# Calculated electronic permittivity, Young's modulus, effective hole mass and minimum direct gap: crystals that contain silicon

The table below lists the electronic permittivity, Young's modulus, effective hole mass and minimum direct gap of 6 crystals that contain silicon, calculated with PBEsol in the unnamed plane-wave code.

| crystal | structure | electronic relative permittivity | Young's modulus (GPa) | hole mass (mₑ) | minimum direct gap (eV) |
|---|---|---|---|---|---|
| SiO2 | Pbcn | 3.55 | 535 | 1.030 | 5.628 |
| Si5SnC6 | P3m1 | 7.62 | 374 | 0.598 | 2.293 |
| SiSnC2 | P3m1 | 8.34 | 286 | 0.513 | 2.297 |
| Lu3Si5N9O | Pbcm | 5.12 | 276 | 0.952 | 3.137 |
| HfSi4GeN8 | Pm | 5.02 | 111 | 1.246 | 2.887 |
| Li2ZnSiSe2S2 | C2 | 5.35 | 50 | 1.102 | 2.308 |

If you compare the electronic permittivity and the minimum direct gap column, you will see that a higher electronic permittivity mostly goes with a smaller minimum direct gap. Not every pair fits. Take SiSnC2 (electronic permittivity 8.34, minimum direct gap 2.297 eV) and Si5SnC6 (electronic permittivity 7.62, minimum direct gap 2.293 eV): SiSnC2 has the higher electronic permittivity, yet its minimum direct gap is larger. Of all crystals in the table, SiO2 has the largest minimum direct gap (5.628 eV), and Si5SnC6 has the smallest minimum direct gap (2.293 eV). The calculations say nothing about whether each of these crystals can be made. Some of them have so far existed only on paper.